This section collects density, formation energy and volume per atom for 13 crystals that contain carbon. All values are my own PET-MAD-S 1.6 results from UPET.

| crystal | structure | density (g/cm³) | formation energy (eV/atom) | volume per atom (Å³) |
|---|---|---|---|---|
| GaIn3Tl4C6 | Pm | 8.696 | 1.176 | 17.782 |
| Ge3Sn3C2 | R3m | 5.978 | 0.685 | 20.766 |
| GeSn3C2 | Imm2 | 5.822 | 0.680 | 21.523 |
| MgInB2C2 | Pmm2 | 4.412 | 0.312 | 11.590 |
| Nb2Si2CN | P4mm | 6.400 | -0.279 | 11.589 |
| TiSi4C5 | Imm2 | 3.367 | -0.281 | 10.863 |
| NbW3C2N2 | Pmm2 | 13.732 | -0.471 | 10.527 |
| Ti2AlC | P6_3/mmc | 4.027 | -0.828 | 13.888 |
| NbV2CN2 | Pm | 6.270 | -0.836 | 10.364 |
| ZrHfC2 | P-6m2 | 9.547 | -0.881 | 12.773 |
| TiTaC2 | R-3m | 9.862 | -0.939 | 10.643 |
| TiNbCN | Cm | 6.599 | -1.258 | 10.492 |
| HfTi4CN4 | R3m | 7.181 | -1.808 | 10.128 |

The formation energy is highest for GaIn3Tl4C6 and lowest for HfTi4CN4. I see a general tendency for volume per atom and formation energy to increase together. Ti2AlC goes against this. Its volume per atom is larger than that of Nb2Si2CN (13.888 Å³ against 11.589 Å³), yet its formation energy is lower (-0.828 eV/atom against -0.279 eV/atom). There is a further exception in my results. For ZrHfC2 I obtain a volume per atom of 12.773 Å³ and a formation energy of -0.881 eV/atom, whereas for TiSi4C5 the values are 10.863 Å³ and -0.281 eV/atom. So ZrHfC2 has the larger volume per atom, yet its formation energy is lower than that of TiSi4C5.